Computed minimum direct gap, ionisation energy and electron affinity across films with (001) faces

The values below are minimum direct gap, ionisation energy and electron affinity of 12 films with (001) faces, computed with WC as implemented in GPAW 26.7.0. These calculations start from structures relaxed with another method, PBE.

```
crystal          crystal structure                   film  minimum direct gap (eV)  ionisation energy (eV)  electron affinity (eV)
BiF3(001)                     Pnma                  7.6 Å                    4.271                    7.33                     3.1
Mg3Si3S2O7(001)                  –  7 Å, S at the surface                    1.714                    6.01                     4.3
Si(001)                    diamond       10.9 Å, H-capped                    1.115                    5.00                     3.9
BiS2(001)                     C2/m                 13.2 Å                    1.345                    4.91                     3.8
TaAlO4(001)                   C2/m                 18.6 Å                    3.868                    6.91                     3.1
MgSiO3(001)                      –  7 Å, O at the surface                    3.292                    6.69                     3.4
MgTi2O5(001)                  Cmcm                 10.1 Å                    2.436                    6.18                     4.2
HfTiO4(001)                 P2_1/c                 10.4 Å                    2.525                    6.62                     4.1
Ti3S2O4(001)                     –  7 Å, S at the surface                    0.976                    6.91                     5.9
NbAlO4(001)                   C2/m                 18.7 Å                    3.064                    7.00                     4.0
SiO2(001)                 P4_12_12                  5.3 Å                    3.666                    7.74                     4.1
PbSe(001)                rock salt                 18.6 Å                    0.769                    4.60                     3.8
```

Of all entries, BiF3(001) has the largest minimum direct gap, 4.271 eV, and PbSe(001) the smallest, 0.769 eV. Where the ionisation energy is higher, the minimum direct gap is usually larger too.

The tendency does not hold for Ti3S2O4(001) and MgTi2O5(001). With 6.91 eV against 6.18 eV, Ti3S2O4(001) leads in ionisation energy, while its minimum direct gap of 0.976 eV is smaller than the 2.436 eV of MgTi2O5(001). Almost the same ionisation energy (6.91 eV for Ti3S2O4(001), 7.00 eV for NbAlO4(001)) goes with a clearly different minimum direct gap (0.976 eV against 3.064 eV). For the 3 crystals that contain sulfur, the mean minimum direct gap comes to 1.345 eV. The remaining crystals average 2.778 eV.